The data cover 14 crystals of two elements. Their minimum optical phonon frequency, volume per atom, density and maximum zone-centre phonon frequency without LO shift were computed in SevenNet at the SevenNet-0 level.

```
crystal             min. optical phonon at Γ (cm⁻¹)  volume per atom (Å³)  density (g/cm³)  max. phonon at Γ, no LO shift (cm⁻¹)
TaW2 (Fmmm)                                      62                16.814             18.1                                 162.0
CrAu3 (Cu3Au type)                               33                17.449             15.3                                 103.8
Ag3Pt (Cu3Au type)                              104                17.290             12.5                                 167.7
Ta5As6 (P6_3/mcm)                               -65                18.103             11.3                                 219.3
CuRh (WC type)                                  111                13.385             10.3                                 241.7
Co3Mo (Cu3Au type)                              138                11.634              9.7                                 226.2
Ni3Ge (Cu3Au type)                              130                11.334              9.1                                 228.7
GaSb (wurtzite)                                  47                30.021              5.3                                 183.0
GaAs (wurtzite)                                  65                23.806              5.0                                 219.7
SiGe7 (P3m1)                                     41                23.216              4.8                                 312.9
TiO2 (Pbca)                                     101                11.060              4.0                                 799.5
SiGe (R-3m)                                      94                21.808              3.8                                 363.1
Nb2Se5 (I4/mmm)                                 -64                40.893              3.4                                 310.9
Mg3P2 (Pn-3m)                                    72                22.139              2.0                                 323.5
```

The largest value of the volume per atom is 40.893 Å³, for Nb2Se5. The smallest is 11.060 Å³, for TiO2. A larger volume per atom tends to go with a lower minimum optical phonon frequency. The rule does not hold for every pair.

GaSb and Ta5As6 form an exception. The volume per atom of GaSb is 30.021 Å³, against 18.103 Å³ for Ta5As6. The minimum optical phonon frequency of GaSb is 47 cm⁻¹, which is higher than the -65 cm⁻¹ of Ta5As6. GaAs and CrAu3 form one more exception. With 23.806 Å³, GaAs has a larger volume per atom than CrAu3 with 17.449 Å³. Even so, GaAs has a higher minimum optical phonon frequency, at 65 cm⁻¹ against 33 cm⁻¹.

In this table, a negative phonon frequency stands for an imaginary one. Such a mode indicates that the structure is unstable as given.